Crystals that contain magnesium and their calculated effective hole mass, maximum zone-centre phonon frequency without LO shift, formation energy and minimum optical phonon frequency

This table gathers calculated values of the effective hole mass, maximum zone-centre phonon frequency without LO shift, formation energy and minimum optical phonon frequency for 9 crystals that contain magnesium. All of them come from PBE+D3(BJ) calculations run in SIESTA.

```json
[
  {"crystal": "Mg7Se6S (Imm2)", "hole mass (mₑ)": 0.83, "max. phonon at Γ, no LO shift (cm⁻¹)": 366.2, "formation energy (eV/atom)": -1.275, "min. optical phonon at Γ (cm⁻¹)": 19.62},
  {"crystal": "Mg3Ag2Te4 (P-43m)", "hole mass (mₑ)": 0.24, "max. phonon at Γ, no LO shift (cm⁻¹)": 271.0, "formation energy (eV/atom)": -0.463, "min. optical phonon at Γ (cm⁻¹)": 24.77},
  {"crystal": "Mg3Ag2S4 (P-43m)", "hole mass (mₑ)": 0.36, "max. phonon at Γ, no LO shift (cm⁻¹)": 341.9, "formation energy (eV/atom)": -0.924, "min. optical phonon at Γ (cm⁻¹)": 56.79},
  {"crystal": "MgZn6CdS8 (P-42m)", "hole mass (mₑ)": 0.42, "max. phonon at Γ, no LO shift (cm⁻¹)": 391.9, "formation energy (eV/atom)": -0.922, "min. optical phonon at Γ (cm⁻¹)": 63.27},
  {"crystal": "Mg3Ag2Se4 (P-43m)", "hole mass (mₑ)": 0.25, "max. phonon at Γ, no LO shift (cm⁻¹)": 298.0, "formation energy (eV/atom)": -0.751, "min. optical phonon at Γ (cm⁻¹)": 31.70},
  {"crystal": "MgZn3Se4 (Pmm2)", "hole mass (mₑ)": 0.30, "max. phonon at Γ, no LO shift (cm⁻¹)": 320.2, "formation energy (eV/atom)": -0.724, "min. optical phonon at Γ (cm⁻¹)": 56.96},
  {"crystal": "MgZn3Te2S2 (P3m1)", "hole mass (mₑ)": 0.27, "max. phonon at Γ, no LO shift (cm⁻¹)": 353.8, "formation energy (eV/atom)": -0.675, "min. optical phonon at Γ (cm⁻¹)": 27.37},
  {"crystal": "MgGeN2 (R-3m)", "hole mass (mₑ)": 0.70, "max. phonon at Γ, no LO shift (cm⁻¹)": 667.0, "formation energy (eV/atom)": -0.621, "min. optical phonon at Γ (cm⁻¹)": 223.89},
  {"crystal": "MgZn6O7 (Imm2)", "hole mass (mₑ)": 0.56, "max. phonon at Γ, no LO shift (cm⁻¹)": 597.7, "formation energy (eV/atom)": -1.629, "min. optical phonon at Γ (cm⁻¹)": 53.78}
]
```

Comparing the columns shows that a higher maximum zone-centre phonon frequency without LO shift mostly accompanies a larger effective hole mass, even if the pattern has exceptions. The comparison between Mg7Se6S and MgZn6O7 departs from this pattern, since Mg7Se6S has the larger effective hole mass, 0.83 mₑ against 0.56 mₑ, while its maximum zone-centre phonon frequency without LO shift is lower, 366.2 cm⁻¹ against 597.7 cm⁻¹. Of the crystals in the table, Mg7Se6S has the largest effective hole mass, at 0.83 mₑ, and Mg3Ag2Te4 the smallest effective hole mass, at 0.24 mₑ.